## Crystals that contain cadmium compared by minimum direct gap and density

The minimum direct gap and density of 9 crystals that contain cadmium were calculated with the unnamed plane-wave code at the r2SCAN+SOC level and are collected in the table.

| crystal | minimum direct gap (eV) | density (g/cm³) |
|---|---|---|
| Be4CdSe4S (Imm2) | 2.83 | 4.431 |
| ZnCd2S3 (P3m1) | 1.68 | 4.578 |
| CdS (wurtzite) | 1.62 | 4.727 |
| ZnCdSeS (R3m) | 1.56 | 4.995 |
| Cd3SeS2 (Imm2) | 1.26 | 5.024 |
| CdSe (wurtzite) | 0.99 | 5.509 |
| CdTe (wurtzite) | 0.95 | 5.647 |
| CdTe (zinc blende) | 0.90 | 5.653 |
| BeCdHgSe3 (P3m1) | 0.55 | 6.226 |

- The highest density belongs to BeCdHgSe3 (6.226 g/cm³), the lowest density to Be4CdSe4S (4.431 g/cm³).
- There is no exception here: the ranking by density is the ranking by minimum direct gap turned round.
- The mean density is 4.751 g/cm³ for the 5 crystals that contain sulfur and 5.759 g/cm³ for the others.

Whether each of these crystals can actually be made is not something these calculations show. Some exist only on paper.